**Calculated band gap, volume per atom and density for crystals of space group Fm-3m**

We calculated band gap, volume per atom and density for 14 crystals of space group Fm-3m. The method was rSCAN, and the program was VASP. The mean atomic mass column is derived from the formula alone.

<table>
<tr><th>crystal</th><th>mean atomic mass (u)</th><th>band gap (eV)</th><th>volume per atom (Å³)</th><th>density (g/cm³)</th></tr>
<tr><td>Rb2NaInF6</td><td>42.27</td><td>6.4</td><td>16.04</td><td>4.38</td></tr>
<tr><td>BaSrZr2O6</td><td>50.34</td><td>3.8</td><td>14.54</td><td>5.75</td></tr>
<tr><td>Sr2TiSnO6</td><td>43.78</td><td>3.5</td><td>12.65</td><td>5.75</td></tr>
<tr><td>Ba2TiSnO6</td><td>53.72</td><td>3.3</td><td>13.38</td><td>6.67</td></tr>
<tr><td>Cs2SnCl6</td><td>66.36</td><td>3.2</td><td>31.58</td><td>3.49</td></tr>
<tr><td>Li6Br3N</td><td>29.54</td><td>2.7</td><td>17.92</td><td>2.74</td></tr>
<tr><td>NaLaSn2O6</td><td>49.53</td><td>2.5</td><td>13.06</td><td>6.30</td></tr>
<tr><td>Rb2TaNbO6</td><td>54.08</td><td>2.0</td><td>13.29</td><td>6.75</td></tr>
<tr><td>LiTlCl3</td><td>63.53</td><td>1.1</td><td>33.56</td><td>3.14</td></tr>
<tr><td>NbVAg2O6</td><td>45.56</td><td>0.6</td><td>11.60</td><td>6.52</td></tr>
<tr><td>Fe2Co21B6</td><td>48.76</td><td>0.0</td><td>9.60</td><td>8.43</td></tr>
<tr><td>Fe3Sn</td><td>71.56</td><td>0.0</td><td>13.66</td><td>8.70</td></tr>
<tr><td>BaSrTa2O6</td><td>68.28</td><td>0.0</td><td>13.42</td><td>8.45</td></tr>
<tr><td>VMo3</td><td>84.70</td><td>0.0</td><td>14.98</td><td>9.39</td></tr>
</table>

The band gap and the density tend to move in opposite directions. Ba2TiSnO6 and LiTlCl3 go against the tendency. The band gap is larger for Ba2TiSnO6, at 3.3 eV against 1.1 eV. Its density is still higher, at 6.67 g/cm³ against 3.14 g/cm³.